**Mean nearest-neighbour distance, density of states near the Fermi level and surface energy for a set of films that contain sulfur**

We used GPAW with PBEsol to calculate the mean nearest-neighbour distance, density of states near the Fermi level and surface energy of 8 films that contain sulfur. The table shows the values.

```
crystal        crystal structure    film  mean nearest-neighbour distance (Å)  DOS within 0.2 eV of the Fermi level (states/eV per atom)  surface energy (J/m²)
NbS2(001)                 rutile   8.2 Å                                 2.36                                                       0.54                    0.9
ZnCuS2(11-20)               P3m1   5.5 Å                                 2.21                                                       0.77                    0.6
CuAsS(001)                  Pnma   8.1 Å                                 2.21                                                       0.53                    1.1
Ti2SeS(100)                 Imm2   9.9 Å                                 2.46                                                       0.83                    1.7
MoCS(010)                 Cmc2_1  10.1 Å                                 1.88                                                       0.32                    0.0
AuS(10-10)              wurtzite   6.6 Å                                 2.35                                                       0.85                    0.2
Nb2GeS(010)                 Imm2   5.2 Å                                 2.50                                                       0.78                    2.2
TaNbCS(010)                 Imm2   7.9 Å                                 2.25                                                       0.60                    2.6
```

The density of states near the Fermi level and the mean nearest-neighbour distance tend to rise together. An exception is ZnCuS2(11-20). Its density of states near the Fermi level is higher than that of NbS2(001) (0.77 states/eV per atom against 0.54 states/eV per atom), but its mean nearest-neighbour distance is smaller: 2.21 Å against 2.36 Å. AuS(10-10) and Nb2GeS(010) are also an exception. AuS(10-10) has the higher density of states near the Fermi level (0.85 states/eV per atom against 0.78 states/eV per atom), yet its mean nearest-neighbour distance is smaller (2.35 Å against 2.50 Å). Of all entries, Nb2GeS(010) has the largest mean nearest-neighbour distance (2.50 Å). MoCS(010) has the smallest (1.88 Å).